Calculated mean nearest-neighbour distance and surface energy of films with (010) faces that contain tellurium

The table lists 12 films with (010) faces that contain tellurium with their mean nearest-neighbour distance and surface energy. All values were calculated with PET-OMat-S in UPET.

```
crystal          crystal structure    film  mean nearest-neighbour distance (Å)  surface energy (J/m²)
Ge2TeS(010)                     Cm   6.0 Å                                 2.50                  0.323
BiSbTe2Se(010)                  Cm   6.4 Å                                 2.80                  0.261
ZnBeTeS(010)                    Cm   9.7 Å                                 2.25                  0.208
Cd3HgTe4(010)                   Cm   6.9 Å                                 2.81                  0.150
Ti2SiTe6(010)                 C2/m   3.6 Å                                 2.59                  0.169
Mg2Zn3Te5(010)                 R3m   6.6 Å                                 2.67                  0.255
Ag2SiTe3(010)               Cmc2_1   7.6 Å                                 2.58                  0.126
GeSnTeS(010)                    Cm   4.2 Å                                 2.60                  0.165
ZnHg2Te3(010)                 Imm2  20.0 Å                                 2.74                  0.107
Sb2Te2Se(010)                   Pm   6.3 Å                                 2.76                  0.309
ZnCd2Te2Se(010)               Imm2   6.6 Å                                 2.67                  0.243
FeTe2(010)                    Pnnm  15.4 Å                                 2.53                  0.672
```

Knowing the surface energy of a crystal here does not tell us much about its mean nearest-neighbour distance. The mean nearest-neighbour distance is largest for Cd3HgTe4(010) (2.81 Å) and smallest for ZnBeTeS(010) (2.25 Å).